The surface energy, density of states near the Fermi level and mean nearest-neighbour distance shown here for 12 films that contain rhodium are calculated values. Quantum ESPRESSO was used, with PBE as the method.

\begin{tabular}{lrrrrr}
\hline
crystal & crystal structure & film & surface energy (J/m²) & DOS within 0.2 eV of the Fermi level (states/eV per atom) & mean nearest-neighbour distance (Å) \\
\hline
Al2CoRh(110) & P4/mmm & 6.2 Å & 1.98 & 0.6 & 2.487 \\
RhSe2(001) & Pa-3 & 12.2 Å & 0.37 & 0.4 & 2.485 \\
Al2RhRu(110) & P4/mmm & 4.2 Å & 2.23 & 1.0 & 2.559 \\
RhRe(110) & P4/mmm & 5.7 Å & 3.26 & 1.6 & 2.647 \\
HfGaRh(10-10) & P-62m & 18.8 Å & 1.95 & 0.6 & 2.652 \\
RhBi(10-10) & NiAs type & 14.5 Å & 0.75 & 0.7 & 2.749 \\
CoRh(11-20) & R-3m & 5.3 Å & 2.22 & 1.2 & 2.482 \\
Rh4Ru3(100) & C2/m & 8.9 Å & 2.61 & 1.4 & 2.606 \\
RhRu3(001) & Cmcm & 6.5 Å & 2.46 & 1.3 & 2.603 \\
FeRh(110) & CsCl type & 8.5 Å & 1.91 & 0.8 & 2.560 \\
LaRh2As2(100) & P4/nmm & 8.7 Å & 0.92 & 0.5 & 2.577 \\
MgRh(110) & CsCl type & 8.8 Å & 1.53 & 0.9 & 2.672 \\
\hline
\end{tabular}

The mean nearest-neighbour distance cannot be told from the density of states near the Fermi level here, since no clear relation between the two is found.